Table of band gaps for crystals of space group Imma

The values in the table are computed ones: the band gaps of 8 crystals of space group Imma, from SCAN runs in VASP 6.6.1. The crystal structures were relaxed beforehand with PBEsol, a different method from the one used for these values. The mean atomic mass in the table is not a result of the calculations but follows directly from the formula.

```
crystal   band gap (eV)  mean atomic mass (u)
LaAlO3             4.35                  42.8
MgAlGaO4           4.61                  26.4
MgGaInO4           2.79                  39.0
Pb2TeS             0.00                 143.5
CdCuAg             0.00                  94.6
LaZn2              0.00                  89.9
ZnCuAg             0.00                  78.9
SiGe4              0.45                  63.7
```

There is a tendency in the table: a larger band gap mostly comes with a lower mean atomic mass. The tendency does not hold for LaAlO3 and MgGaInO4. The band gap of LaAlO3 is larger, 4.35 eV compared with 2.79 eV, but its mean atomic mass, 42.8 u, is higher than that of MgGaInO4, 39.0 u.